This table holds minimum direct gap and ionisation energy for 17 films with (110) faces. The calculations used HSE06@PBE as implemented in GPAW. All crystal structures had been relaxed with PBEsol before these calculations.

| crystal | crystal structure | film | minimum direct gap (eV) | ionisation energy (eV) |
|---|---|---|---|---|
| LiAlF4(110) | P-43m | 5.9 Å | 9.2 | 11.7 |
| LiF(110) | rock salt | 15.6 Å | 8.1 | 9.0 |
| BN(110) | zinc blende | 5.1 Å | 5.0 | 7.4 |
| BeSe(110) | zinc blende | 9.1 Å | 3.9 | 6.5 |
| MgSe(110) | zinc blende | 6.3 Å | 3.6 | 6.6 |
| BeTe(110) | zinc blende | 17.8 Å | 2.8 | 5.5 |
| CaGeN2(110) | I-42d | 3.8 Å | 2.7 | 5.2 |
| BP(110) | – | 10 Å, P at the surface | 2.4 | 6.0 |
| CdTe(110) | zinc blende | 13.8 Å | 2.0 | 5.6 |
| SnSeS(110) | Imma | 5.3 Å | 1.9 | 6.3 |
| GaAs(110) | – | 10 Å, As at the surface | 1.8 | 5.3 |
| SiGe2Sn(110) | I-42d | 8.2 Å, H-capped | 1.7 | 4.9 |
| Ca3BN3(110) | P4/mmm | 12.5 Å | 1.7 | 3.4 |
| AlGaInP3(110) | C222_1 | 15.9 Å | 1.6 | 5.6 |
| BeSnP2(110) | – | 10 Å, P at the surface | 1.4 | 5.6 |
| Be3Te2O(110) | – | 12 Å, O at the surface | 1.4 | 4.9 |
| RuS2(110) | Pa-3 | 7.9 Å | 0.6 | 5.3 |

A larger minimum direct gap tends to go with a higher ionisation energy. Compare CaGeN2(110) and AlGaInP3(110). CaGeN2(110) has a larger minimum direct gap (2.7 eV, against 1.6 eV for AlGaInP3(110)), but a lower ionisation energy (5.2 eV, against 5.6 eV). Across the table, the minimum direct gap ranges from 0.6 eV for RuS2(110) to 9.2 eV for LiAlF4(110).